# Project table of point defects in crystals that contain nitrogen with change in volume per atom, distance to the site's neighbours and density of states near the Fermi level

Below are calculated change in volume per atom, distance to the site's neighbours and density of states near the Fermi level for 7 point defects in crystals that contain nitrogen. The method throughout is PBEsol, and the code is VASP 6.6.1.

```
crystal   crystal structure                      defect  change in volume (%)  mean distance to neighbours (Å)  DOS within 0.4 eV of the Fermi level (states/eV per atom)
Hf4CN                  Cmmm   W-doped, cell of 24 atoms                -1.722                             2.15                                                       0.45
CrMoN2             P6_3/mmc                    12.5% Ti                -0.421                             2.14                                                       0.58
Hf2TiN3              I4/mmm  Zr-doped, cell of 30 atoms                 0.315                             2.24                                                       0.35
TiN               rock salt  Mo-doped, cell of 32 atoms                 0.329                             2.14                                                       0.41
Zr2CN                  R-3m                     14.3% B                 0.816                             2.34                                                       0.25
HfNbN2                P-6m2   C-doped, cell of 36 atoms                 0.322                             2.21                                                       0.35
Hf2Ti3N5               C2/m                      25% Zr                 0.437                             2.22                                                       0.38
```

There is a rough trend in the table: a higher density of states near the Fermi level mostly comes with a smaller distance to the site's neighbours. For W-doped Hf4CN and Mo-doped TiN the rule breaks down. The density of states near the Fermi level is 0.45 states/eV per atom for W-doped Hf4CN and 0.41 states/eV per atom for Mo-doped TiN, while the distance to the site's neighbours is 2.15 Å for W-doped Hf4CN and 2.14 Å for Mo-doped TiN, so the distance to the site's neighbours of W-doped Hf4CN is larger. The density of states near the Fermi level ranges from 0.25 states/eV per atom for Zr2CN with 14.3% B up to 0.58 states/eV per atom for CrMoN2 with 12.5% Ti.